# Computed mean nearest-neighbour distance and formation energy of crystals of space group R3m

The table summarizes the mean nearest-neighbour distance and formation energy computed for 17 crystals of space group R3m, using the PET-OMAD-S method as implemented in UPET 0.3.1. The mean atomic mass is not a calculated result but follows directly from the chemical formula.

```
crystal       mean nearest-neighbour distance (Å)  formation energy (eV/atom)  mean atomic mass (u)
AlGaAsP                                    2.3832                       -0.41                 50.65
CuAgBr2                                    2.4674                       -0.32                 82.81
Al4SbAsP2                                  2.4180                       -0.37                 45.82
Ga4InSb3As2                                2.5691                       -0.13                 90.88
CuRh2N2Cl2                                 2.0580                        0.10                 52.61
Cd5SeS4                                    2.5322                       -0.62                 76.93
Lu2Pt2BiSb                                 2.7968                       -1.06                178.47
Si3Ge3Sn2                                  2.4553                        0.09                 67.45
AlTlAsP                                    2.4888                       -0.11                 84.31
AlIn4P5                                    2.4868                       -0.26                 64.11
NbGaGeC                                    2.1281                        0.28                 61.82
Al5In2Sb2As5                               2.5325                       -0.25                 70.19
Zr2Nb2RuN5                                 2.1839                       -1.18                 53.94
B5As2P2N                                   1.8680                       -0.12                 27.98
ZrTiC                                      2.1597                       -0.66                 50.37
B5SbAsP3                                   1.9973                       -0.11                 34.37
ScAl2InN4                                  2.1313                       -1.06                 33.72
```

Crystals with a larger mean nearest-neighbour distance tend to show a higher mean atomic mass as well. This tendency is not followed by Al4SbAsP2 and NbGaGeC. Although the mean nearest-neighbour distance of Al4SbAsP2 is larger (2.4180 Å against 2.1281 Å), its mean atomic mass of 45.82 u is lower than the 61.82 u of NbGaGeC. Among the crystals listed, Lu2Pt2BiSb exhibits the largest mean nearest-neighbour distance, at 2.7968 Å, while B5As2P2N exhibits the smallest, at 1.8680 Å.